Computed outward shift of the neighbours and maximum shift of a host atom for point defects in crystals that contain phosphorus

The following table contains calculated outward shift of the neighbours and maximum shift of a host atom for 11 point defects in crystals that contain phosphorus. The calculations were done with PBE in GPAW.

\begin{tabular}{lrrrr}
\hline
crystal & crystal structure & defect & mean outward shift of neighbours (Å) & max. shift of a host atom (Å) \\
\hline
TaNbP2 & Imm2 & P vacancy (next to 4 Nb and 2 Ta), −2\% biaxial strain in the (001) plane, cell of 35 atoms & 0.00 & 0.042 \\
Al8AsP7 & Pmm2 & P-on-Al antisite (site 1 of 6), cell of 32 atoms & 0.03 & 0.056 \\
In6As5P & P3m1 & P-on-As antisite (site 2 of 5), cell of 36 atoms & -0.07 & 0.071 \\
Al8As5P3 & Cm & Al vacancy (site 1 of 8), cell of 31 atoms & -0.03 & 0.104 \\
Li4Fe3MoP4 & Amm2 & Li vacancy (next to 3 Fe, 4 Li, 1 Mo and 5 P), cell of 23 atoms & -0.02 & 0.109 \\
Cd2P2O7 & C2/m & O vacancy (site 1 of 3), cell of 32 atoms & -0.19 & 0.192 \\
Al4As3P & Pmm2 & P vacancy, cell of 31 atoms & -0.20 & 0.287 \\
LiHgP & R3m & Hg vacancy, +3\% biaxial strain in the (111) plane, cell of 23 atoms & 0.03 & 0.310 \\
Li2ZnCdP2 & R3m & P vacancy (next to 1 Cd, 4 Li and 3 Zn), cell of 23 atoms & -0.07 & 0.364 \\
Ca3PI3 & Pm-3m & I-on-P antisite, cell of 28 atoms & 0.37 & 0.372 \\
Si2P2O & Cmc2\_1 & P vacancy, cell of 29 atoms & -0.36 & 0.724 \\
\hline
\end{tabular}

Of the crystals in the table, the P vacancy in Si2P2O has the largest maximum shift of a host atom (0.724 Å) and the P vacancy in TaNbP2 the smallest (0.042 Å). The maximum shift of a host atom and the outward shift of the neighbours do not appear to be related in any clear way here.